The following table gives calculated values of distance to the site's neighbours, change in volume per atom, gap between filled and empty levels and substitution energy for 19 sulfur-doped crystals. The calculations were carried out in the unnamed code at the PBEsol level.

```
crystal      crystal structure                     defect  mean distance to neighbours (Å)  change in volume (%)  gap between filled and empty levels (eV)  substitution energy (eV)
ZnWO4                     P2/c  S-doped, cell of 24 atoms                            2.229                 17.54                                     2.454                     3.382
Ca2SiO4                 I4/mmm  S-doped, cell of 35 atoms                            2.159                  6.03                                     3.728                     6.176
CaMoO4                  I4_1/a  S-doped, cell of 24 atoms                            2.175                  5.86                                     2.200                     3.580
PH4F                    P6_3mc  S-doped, cell of 36 atoms                            1.388                  5.35                                     0.000                     4.834
ZnGeO3                    Pnma  S-doped, cell of 40 atoms                            2.236                  3.63                                     1.457                     3.575
In2Ge2O7                 Fd-3m  S-doped, cell of 44 atoms                            2.249                  3.38                                     0.577                     3.730
GaCuO2                  Pna2_1  S-doped, cell of 32 atoms                            2.190                  3.23                                     0.143                     1.597
Ba2LaTaO6                  R-3  S-doped, cell of 30 atoms                            2.538                  3.21                                     2.767                     2.687
TiSi2Ge3N8                  Pm  S-doped, cell of 42 atoms                            2.215                  2.76                                     0.000                     2.461
ScAlN2                    C2/m  S-doped, cell of 48 atoms                            2.352                  2.35                                     0.000                     2.159
MgTi2O5                   Cmcm  S-doped, cell of 48 atoms                            2.362                  2.32                                     2.070                     4.583
AlN                zinc blende  S-doped, cell of 54 atoms                            2.206                  2.22                                     0.000                     3.279
Cd2Si2As3P                  C2  S-doped, cell of 32 atoms                            2.492                  0.82                                     0.000                     0.403
Al4Ga4As5P3                 Pm  S-doped, cell of 32 atoms                            2.449                  0.46                                     0.000                     0.186
Al3CuP2Se2               P-4m2  S-doped, cell of 32 atoms                            2.425                 -0.46                                     0.000                     0.341
Ge3As4                    P31c  S-doped, cell of 28 atoms                            2.414                 -0.79                                     0.000                    -0.129
Zn3Ga2Se6                   R3  S-doped, cell of 33 atoms                            2.357                 -1.01                                     1.202                    -0.298
BaScIO2                   Cmcm  S-doped, cell of 30 atoms                            3.931                 -1.37                                     0.110                     2.582
Al4GaSb5                  Imm2  S-doped, cell of 30 atoms                            2.485                 -1.75                                     0.000                    -0.228
```

On the whole, the change in volume per atom is larger where the substitution energy is higher, even if not every pair of crystals follows this pattern. An exception to the trend appears when S-doped AlN is compared with S-doped GaCuO2. The substitution energy of S-doped AlN, 3.279 eV, is higher than that of S-doped GaCuO2, 1.597 eV, and still its change in volume per atom is smaller, 2.22 % against 3.23 %. At the upper end of the substitution energy values stands S-doped Ca2SiO4 with 6.176 eV, and at the lower end stands S-doped Zn3Ga2Se6 with -0.298 eV.